## Volume per atom and maximum atomic spin moment across crystals that contain oxygen

Here we report the volume per atom and maximum atomic spin moment for 13 crystals that contain oxygen, all calculated with PBE+U using VASP 6.6.1.

```
crystal       structure  volume per atom (Å³)  max. spin moment of an atom (μB)
Rb4BaV5O15         C2/m                  13.8                              0.76
BaCa2V6O15           P1                  12.4                              1.01
Na2V3O8            P4bm                  15.9                              1.02
TiVO3               R3c                  10.8                              2.45
Ti2Fe3NiO8         C2/c                  11.4                              3.72
Fe3Co3B4O12          R3                  11.4                              3.73
Sr6Mn2Mo3O18         P1                  13.0                              3.82
BaCr2Fe2O8          R-3                  13.4                              4.25
FeOs2O6          P2_1/c                  11.0                              4.25
LiCr3Fe2O8          R3m                  10.7                              4.28
Mn2NiMoO6            R3                  11.3                              4.58
V2Mn9FeO16         C2/m                  12.1                              4.59
BaMn2Ga2O6        I-42m                  17.9                              4.59
```

We see no clear link between the maximum atomic spin moment and the volume per atom across this table. The table's largest volume per atom belongs to BaMn2Ga2O6 (17.9 Å³), its smallest to LiCr3Fe2O8 (10.7 Å³).